## Volume per atom and shear modulus of crystals that contain ruthenium

Table entries give the volume per atom and shear modulus for 14 crystals that contain ruthenium. These values come from MACE-MPA-0 calculations carried out in MACE. Unlike the other columns, the mean atomic mass comes from the formula alone.

| crystal | structure | volume per atom (Å³) | shear modulus (GPa) | mean atomic mass (u) |
|---|---|---|---|---|
| SrRuSO2 | P4/mmm | 16.15 | 23 | 51 |
| TiTaRuW | F-43m | 15.85 | 78 | 128 |
| NiAg2Ru | R3m | 15.14 | 48 | 94 |
| KHf2RuO6 | C2/m | 14.99 | 26 | 59 |
| Zr2Ni2PtRuSi4 | C222 | 14.79 | 77 | 71 |
| RuGe | P2_13 | 14.63 | 87 | 87 |
| Ga3Ru5 | Cmmm | 14.11 | 77 | 89 |
| NbRuPb2O6 | P4/mbm | 13.54 | 50 | 70 |
| RuSnPb2O6 | C2/m | 13.40 | 49 | 73 |
| Fe5Pt2Ru | Cmmm | 13.28 | 71 | 96 |
| NiRu3 | Cmc2_1 | 13.21 | 147 | 90 |
| MnRuP2 | Pmc2_1 | 12.37 | 121 | 54 |
| MnCoRuSi | F-43m | 12.20 | 103 | 61 |
| Co6NiRu | Pm | 11.41 | 111 | 64 |

Crystals with a higher shear modulus tend to have a smaller volume per atom. TiTaRuW and RuSnPb2O6 run against this tendency. TiTaRuW has the higher shear modulus (78 GPa against 49 GPa), yet its volume per atom is larger (15.85 Å³ against 13.40 Å³). RuGe and Fe5Pt2Ru likewise do not follow the tendency. With 87 GPa, RuGe has a higher shear modulus than Fe5Pt2Ru, which reaches 71 GPa. The volume per atom of RuGe is nonetheless larger, at 14.63 Å³ against 13.28 Å³.